This table holds calculated mean nearest-neighbour distance, Fermi velocity and density for 16 crystals of space group P-6m2 that contain phosphorus. The calculations were done in VASP 6.6.1 at the PBE level. The mean atomic mass column needs no calculation, since it follows from the formula alone.

| crystal | mean nearest-neighbour distance (Å) | mean Fermi velocity (×10⁵ m/s) | density (g/cm³) | mean atomic mass (u) |
|---|---|---|---|---|
| Mn2AsP | 2.409 | 3.1 | 6.22 | 53.94 |
| SrInP | 2.963 | 5.4 | 4.68 | 77.80 |
| Co2PBr | 2.353 | 2.1 | 6.56 | 57.19 |
| Mo2SbP | 2.540 | 4.5 | 8.41 | 86.16 |
| Mo2PN | 2.281 | 3.9 | 8.04 | 59.22 |
| Cr2GeP | 2.347 | 2.3 | 6.63 | 51.90 |
| Fe2PI | 2.415 | 2.3 | 6.40 | 67.39 |
| LiInPCl | 2.458 | 2.2 | 2.89 | 47.05 |
| InCuPCl | 2.609 | 4.4 | 4.23 | 61.20 |
| Fe2AsP | 2.330 | 2.7 | 7.02 | 54.40 |
| SrCdP | 2.869 | 4.7 | 4.91 | 77.00 |
| Fe2SbP | 2.361 | 3.0 | 7.43 | 66.11 |
| SrPbP | 3.067 | 6.6 | 6.02 | 108.60 |
| Cr2AsP | 2.444 | 3.3 | 5.84 | 52.47 |
| NaInPCl | 2.576 | 1.9 | 2.74 | 51.06 |
| SrSnP | 3.001 | 6.0 | 4.61 | 79.10 |

Crystals with a higher density mostly have a smaller mean nearest-neighbour distance. One exception is SrPbP. Its density is higher than that of LiInPCl (6.02 g/cm³ against 2.89 g/cm³), and still its mean nearest-neighbour distance, at 3.067 Å, is larger than that of LiInPCl, at 2.458 Å. Another such case is Mo2SbP compared with Co2PBr. The density of Mo2SbP, 8.41 g/cm³, is higher than the 6.56 g/cm³ found for Co2PBr, yet the mean nearest-neighbour distance of Mo2SbP (2.540 Å) is larger than that of Co2PBr (2.353 Å). Averaged over the 3 crystals that contain chlorine, the density is 3.29 g/cm³. The remaining crystals give a mean of 6.37 g/cm³.

Densities calculated with PBE are usually slightly too low, because the volumes come out slightly larger than measured.